The following table gives band gap, electron affinity, energy above the bulk and mean nearest-neighbour distance for 8 sheets that contain tungsten. Each value is a calculated one. The method is PBE+D3(BJ), and the program is VASP.

| crystal | form | band gap (eV) | electron affinity (eV) | energy above the bulk (J/m²) | mean nearest-neighbour distance (Å) |
|---|---|---|---|---|---|
| WS2 | 4 layers | 1.0 | 4.017 | 0.592 | 2.41 |
| W5Se4S6 | single layer | 1.8 | 3.560 | 0.545 | 2.44 |
| W2Se3S | single layer | 1.7 | 3.506 | 0.555 | 2.47 |
| WS3 | 2 layers | 1.1 | 4.740 | 0.429 | 2.20 |
| Au2WS4 | 2 layers | 0.9 | 4.171 | 0.380 | 2.33 |
| V2WMoO10 | single layer | 0.2 | 5.545 | 0.613 | 1.73 |
| WSe2 | 5 layers | 1.0 | 3.825 | 0.603 | 2.54 |
| W2MoSe2S4 | single layer | 1.7 | 3.746 | 0.552 | 2.43 |

In this table, the band gap of W5Se4S6 is the largest, at 1.8 eV. That of V2WMoO10 is the smallest, at 0.2 eV. The band gap and the electron affinity tend to move in opposite directions. A larger band gap usually goes with a smaller electron affinity.

WS3 and WS2 go against this trend. WS3 has the larger band gap of the two, 1.1 eV against 1.0 eV. Yet its electron affinity is larger: 4.740 eV against 4.017 eV. The mean band gap is 1.6 eV for the 4 crystals that contain selenium. It is 0.8 eV for the remaining ones.